Calculated transverse speed of sound, shear modulus and band gap of 10 crystals that contain tin (r2SCAN, the unnamed code).

```
crystal	transverse speed of sound (km/s)	shear modulus (GPa)	band gap (eV)
Ti2GeSnO8 (Immm)	4.6	114	2.02
Mg2SnO4 (Imma)	4.0	75	3.46
Li8SnO6 (P6_3cm)	3.9	46	3.02
Si6Ge5Sn (P31m)	3.8	58	0.49
SnO2 (P4_2/mnm)	3.8	98	1.77
Si2Ge3Sn (Cmc2_1)	3.4	53	0.49
ZnSnO3 (R32)	3.0	61	1.87
GeSn2C (P-4m2)	2.8	47	0.00
CuSnPF (P4/mmm)	2.6	39	0.00
CuAgSn2 (P-3m1)	1.9	30	0.00
```

For the 5 crystals that contain oxygen, the band gap averages 2.43 eV. The remaining crystals average 0.20 eV. Where the band gap is larger, the transverse speed of sound is mostly higher as well. ZnSnO3 is an exception: its band gap is larger than that of Si6Ge5Sn (1.87 eV against 0.49 eV), yet its transverse speed of sound is lower (3.0 km/s against 3.8 km/s).